For 8 crystals that contain vanadium, the maximum atomic spin moment, band gap on the k-point mesh and formation energy were calculated with PBE+U in VASP and are given in the table. A gap below 0.1 eV counts as zero. Unlike the other columns, the mean atomic mass needs no calculation beyond the formula.

\begin{tabular}{lrrrrr}
\hline
crystal & structure & max. spin moment of an atom (μB) & gap on the k-point mesh (eV) & formation energy (eV/atom) & mean atomic mass (u) \\
\hline
LuV2SbO8 & I-4m2 & 0.0 & 2.31 & -2.63 & 43.88 \\
Sr3VCuO6 & R-3c & 0.0 & 0.74 & -2.61 & 43.03 \\
Ba3VIr2O9 & P6\_3/mmc & 0.4 & 0.00 & -2.32 & 66.09 \\
KVPbO4 & Pnma & 0.0 & 3.28 & -2.20 & 51.61 \\
V2InSbO6 & P1 & 2.6 & 0.00 & -2.03 & 43.45 \\
V2SeO6 & P4\_2/mnm & 1.1 & 0.00 & -1.93 & 30.76 \\
VMnAgO4 & Pnma & 4.6 & 1.97 & -1.89 & 39.68 \\
NaVCuO4 & P4\_322 & 0.6 & 0.00 & -1.79 & 28.78 \\
\hline
\end{tabular}

As a rule, a higher formation energy goes with a larger maximum atomic spin moment, though not in every case. An exception: NaVCuO4, with formation energy -1.79 eV/atom, has a maximum atomic spin moment of 0.6 μB, while V2InSbO6, with formation energy -2.03 eV/atom, has 2.6 μB. So NaVCuO4 has the higher formation energy, but its maximum atomic spin moment is smaller. The highest formation energy in the table belongs to NaVCuO4 (-1.79 eV/atom), the lowest to LuV2SbO8 (-2.63 eV/atom).